Table of electron affinity and surface energy for films that contain tantalum

Please find below the electron affinity and surface energy of 9 films that contain tantalum, which I calculated with r2SCAN in VASP.

```
crystal	crystal structure	film	electron affinity (eV)	surface energy (J/m²)
TaNbP2(010)	Pc	9.4 Å	3.99	2.4
TaNO(001)	C2/m	19.2 Å	4.20	1.2
TaFeO4(001)	P2_1/c	5.1 Å	5.37	1.2
Sc2TaNbO8(001)	Immm	10.3 Å	4.86	0.7
Ta2CoO6(001)	P4_2/mnm	4.5 Å	6.93	3.0
TaTlS3(010)	Pnma	6.9 Å	3.97	0.2
TaAs(110)	I4_1md	6.1 Å	4.10	2.0
Sr2TaGaO6(100)	I4/m	5.5 Å	1.20	1.2
LiTaO2(11-20)	P6_3/mmc	7.2 Å	2.85	2.4
```

Of the crystals in the table, Ta2CoO6(001) has the highest surface energy, at 3.0 J/m², and TaTlS3(010) has the lowest surface energy, at 0.2 J/m². There is no evident connection between the electron affinity and the surface energy among these crystals.